Calculated change in volume per atom and distance to the site's neighbours of point defects in crystals that contain strontium

Below are the change in volume per atom and distance to the site's neighbours of 11 point defects in crystals that contain strontium. All values come from calculations with CHGNet 0.3.0 in the chgnet package.

| crystal | crystal structure | defect | change in volume (%) | mean distance to neighbours (Å) |
|---|---|---|---|---|
| SrCo2P2 | I4/mmm | 25% Sb | 7.409 | 2.487 |
| SrFe4Sb12 | Im-3 | 25% Ru | 1.415 | 2.666 |
| Sr2CaTeO6 | P2_1/c | 8.33% N | 0.764 | 2.010 |
| SrCuO2 | P4/mmm | Cr-doped, cell of 32 atoms | 0.657 | 2.024 |
| SrHg2Si2 | Imm2 | 12.5% Al, −1.2% biaxial strain in the (001) plane | 0.573 | 2.651 |
| BaSrTi2O6 | Amm2 | Ni-doped, cell of 40 atoms | 0.383 | 2.074 |
| SrRuO3 | Imma | 16.7% N | 0.262 | 1.862 |
| SrAg2 | Imma | 12.5% La | -0.421 | 3.577 |
| SrH2 | fluorite | Ag-doped, cell of 48 atoms | -0.973 | 2.655 |
| Ba3SrNb2O9 | P-3m1 | Mo-doped, cell of 30 atoms | -1.011 | 1.916 |
| Sr2CuO3 | Immm | 25% Y | -1.281 | 2.489 |

The distance to the site's neighbours ranges from 1.862 Å for SrRuO3 with 16.7% N to 3.577 Å for SrAg2 with 12.5% La. For these crystals, knowing the change in volume per atom says little about the distance to the site's neighbours. The 6 crystals that contain oxygen have a mean distance to the site's neighbours of 2.062 Å, the others one of 2.807 Å.